This page collects calculated values of ionisation energy and minimum direct gap for 14 films that contain silver. All calculations were carried out in VASP with r2SCAN. Before these calculations, all structures were relaxed with PBE.

```
crystal          crystal structure                     film  ionisation energy (eV)  minimum direct gap (eV)
Li2AgP(0001)              P6_3/mmc                    3.8 Å                     1.9                    0.289
Ba2AgSb(110)               Heusler                   14.8 Å                     3.0                    0.619
NaAgO(110)            half-Heusler                    6.0 Å                     3.9                    0.621
Na2Ag4Te3(110)                   –   8 Å, Ag at the surface                     5.5                    0.709
NaAgSe(110)                      –  10 Å, Ag at the surface                     5.7                    0.880
BaAg2SnSe4(001)               I222                   12.9 Å                     5.0                    0.920
BaAgO2(001)                      –   9 Å, Ba at the surface                     4.3                    1.015
AgInTe2(100)               P-42_1m                    7.3 Å                     5.3                    1.270
TlAgTe(010)                   Pnma                    9.9 Å                     4.9                    1.530
AlAgO2(11-20)                 R-3m                    8.7 Å                     5.4                    1.773
InAgS2(110)                  I-42d                    6.3 Å                     6.1                    1.801
Ag2CO3(001)                 P2_1/m                    5.0 Å                     6.0                    2.129
AgCl(001)                rock salt                   11.2 Å                     5.8                    2.679
K3Ag2F5(001)                     –  14 Å, Ag at the surface                     6.4                    3.029
```

The minimum direct gaps range from 0.289 eV for Li2AgP(0001) to 3.029 eV for K3Ag2F5(001). Crystals with a higher ionisation energy tend to have a larger minimum direct gap as well, although the trend is not without exceptions. The trend does not hold for Na2Ag4Te3(110) and TlAgTe(010). Although the ionisation energy of Na2Ag4Te3(110) is higher (5.5 eV compared with 4.9 eV), its minimum direct gap of 0.709 eV is smaller than the 1.530 eV of TlAgTe(010). A further exception is NaAgSe(110) compared with AgInTe2(100): the ionisation energy of NaAgSe(110) is higher (5.7 eV against 5.3 eV), yet its minimum direct gap is smaller (0.880 eV against 1.270 eV). For NaAgSe(110) the ionisation energy is 5.7 eV and the minimum direct gap 0.880 eV. For AgCl(001) the values are 5.8 eV and 2.679 eV, so only the minimum direct gap differs appreciably. The 3 crystals that contain sodium have a mean minimum direct gap of 0.737 eV, compared with 1.550 eV for the others.